# Tabulated mean nearest-neighbour distance and work function for films that contain germanium

In the table that follows, 9 films that contain germanium are listed together with their mean nearest-neighbour distance and work function, as calculated with r2SCAN in VASP.

```
crystal         crystal structure    film  mean nearest-neighbour distance (Å)  work function (eV)
W2Si3Ge(010)                 Amm2   4.6 Å                                 2.54               4.545
NiRuSiGe(100)                P2_1   4.7 Å                                 2.39               4.400
CoNiGe2(010)               Pmc2_1  17.6 Å                                 2.31               4.424
HfGe2(001)                   Cmcm   9.4 Å                                 2.63               4.324
TiNbSi3Ge(100)                 C2   4.2 Å                                 2.56               4.443
Hf2Ge(101)                 I4/mcm  10.2 Å                                 2.75               3.510
SrGe2(11-20)            CdI2 type   8.2 Å                                 2.77               3.555
PtRuSiGe(100)                P2_1   9.6 Å                                 2.48               4.616
Co2SiGe(001)                 P2_1  13.5 Å                                 2.29               4.560
```

Crystals with a larger mean nearest-neighbour distance tend to have a smaller work function. An exception is provided by W2Si3Ge(010) and NiRuSiGe(100). The mean nearest-neighbour distance is larger for W2Si3Ge(010), at 2.54 Å compared with 2.39 Å, yet the work function of W2Si3Ge(010) is larger, at 4.545 eV compared with 4.400 eV. The largest mean nearest-neighbour distance in the table is found for SrGe2(11-20) (2.77 Å), and the smallest mean nearest-neighbour distance for Co2SiGe(001) (2.29 Å).